Using PET-OMAD-S in UPET, transverse speed of sound and Grüneisen parameter were calculated for 8 crystals that contain gold, and the table gives the results.

\begin{tabular}{lrrr}
\hline
crystal & structure & transverse speed of sound (km/s) & Grüneisen parameter at 300 K \\
\hline
AuPd & P4/mmm & 1.508 & 2.565 \\
YAu2 & I4/mmm & 1.819 & 2.257 \\
Ta3Au & Pm-3n & 1.957 & 2.019 \\
Au2Bi & cubic Laves & 1.254 & 3.529 \\
CdAu3 & Cu3Au type & 1.060 & 2.887 \\
Cu6AuPd & Fm-3m & 2.208 & 2.405 \\
YAuPb & half-Heusler & 1.768 & 1.915 \\
HfAu & P4/nmm & 1.982 & 1.886 \\
\hline
\end{tabular}

As a rule, a larger Grüneisen parameter goes with a lower transverse speed of sound in this table. Compare Cu6AuPd with YAuPb: Cu6AuPd has the larger Grüneisen parameter, 2.405 against 1.915, and still its transverse speed of sound (2.208 km/s) is higher than that of YAuPb (1.768 km/s).